### Table of density of states near the Fermi level and Fermi velocity for crystals of two elements

In this exercise we work with 11 crystals of two elements, whose density of states near the Fermi level and Fermi velocity were computed at the PBE level in VASP 6.6.1. These values were computed on structures relaxed beforehand with r2SCAN. Keep in mind that the mean atomic mass follows from the formula alone.

| crystal | structure | mean atomic mass (u) | DOS within 0.2 eV of the Fermi level (states/eV per atom) | mean Fermi velocity (×10⁵ m/s) |
|---|---|---|---|---|
| CsO2 | I4/mmm | 54.97 | 2.2 | 0.91 |
| AlRu3 | Immm | 82.55 | 0.9 | 3.17 |
| Nb3Al | Immm | 76.43 | 1.0 | 3.18 |
| AuO2 | fluorite | 76.32 | 0.8 | 3.29 |
| AlMo3 | Immm | 78.71 | 0.8 | 3.78 |
| LaAu | Cmcm | 167.94 | 0.8 | 4.28 |
| NbPd3 | I4/mmm | 103.04 | 0.5 | 4.49 |
| CaMg3 | Fm-3m | 28.25 | 0.6 | 6.41 |
| CaAg3 | I4/mmm | 90.92 | 0.4 | 8.83 |
| CaAu3 | I4/mmm | 157.75 | 0.3 | 9.15 |
| TaC | rock salt | 96.48 | 0.3 | 9.53 |

At the top of the range stands TaC, with a Fermi velocity of 9.53 ×10⁵ m/s. At the bottom stands CsO2, with 0.91 ×10⁵ m/s. Next, set Fermi velocity against density of states near the Fermi level. On the whole, the crystals with a higher Fermi velocity are those with a lower density of states near the Fermi level. Nb3Al runs against this trend. Its Fermi velocity is higher than that of AlRu3 (3.18 ×10⁵ m/s against 3.17 ×10⁵ m/s), yet its density of states near the Fermi level is higher (1.0 states/eV per atom against 0.9 states/eV per atom). If only the 3 crystals that contain calcium are taken, the mean Fermi velocity is 8.13 ×10⁵ m/s. Without them it is 4.08 ×10⁵ m/s.